# Calculated band gap and effective electron mass for crystals of space group Pnnm that contain oxygen

The table lists 6 crystals of space group Pnnm that contain oxygen together with their band gap and effective electron mass, as calculated with PBE in Quantum ESPRESSO. The mean atomic mass is given by the formula of each crystal and is not an output of the calculations.

\begin{tabular}{lrrr}
\hline
crystal & band gap (eV) & electron mass (mₑ) & mean atomic mass (u) \\
\hline
GaInCu2O4 & 0.5 & 0.47 & 47 \\
CaLi4B2O6 & 4.8 & 0.62 & 14 \\
AlGaCu2O4 & 1.3 & 0.54 & 36 \\
AlInCu2O4 & 1.0 & 0.55 & 42 \\
Ga2SiO5 & 3.2 & 0.35 & 31 \\
Al2O3 & 3.4 & 0.45 & 20 \\
\hline
\end{tabular}

CaLi4B2O6 comes out on top for effective electron mass with 0.62 mₑ, while Ga2SiO5 sits at the bottom with 0.35 mₑ. We see no clear relation between the band gap and the effective electron mass in this table. Splitting the table, we find a mean effective electron mass of 0.45 mₑ for the 3 crystals that contain gallium and 0.54 mₑ for the others.